The table below lists the electron affinity, minimum direct gap and ionisation energy of 8 sheets that contain selenium, all calculated with PBEsol+D3(BJ) in VASP. Before these calculations, the structures had already been relaxed with PBE+D3(BJ).

```
crystal              form  electron affinity (eV)  minimum direct gap (eV)  ionisation energy (eV)
SnSeS        single layer                   5.263                     1.02                   6.138
Sb2TeSeS         3 layers                   4.829                     0.47                   5.299
Bi3SbTe3Se3  single layer                   4.820                     0.83                   5.288
In2SeS           2 layers                   4.625                     1.22                   5.813
As4Se3S3     single layer                   4.484                     0.93                   5.298
InSe         single layer                   4.415                     1.69                   6.030
GaSe             3 layers                   4.180                     1.17                   5.318
GeAsSe       single layer                   3.814                     1.89                   5.682
```

Crystals with a larger electron affinity tend to have a smaller minimum direct gap, though this is not a strict rule. The tendency does not hold for SnSeS and Bi3SbTe3Se3. The electron affinity of SnSeS is larger, 5.263 eV compared with 4.820 eV, but its minimum direct gap, 1.02 eV, is larger than that of Bi3SbTe3Se3, 0.83 eV.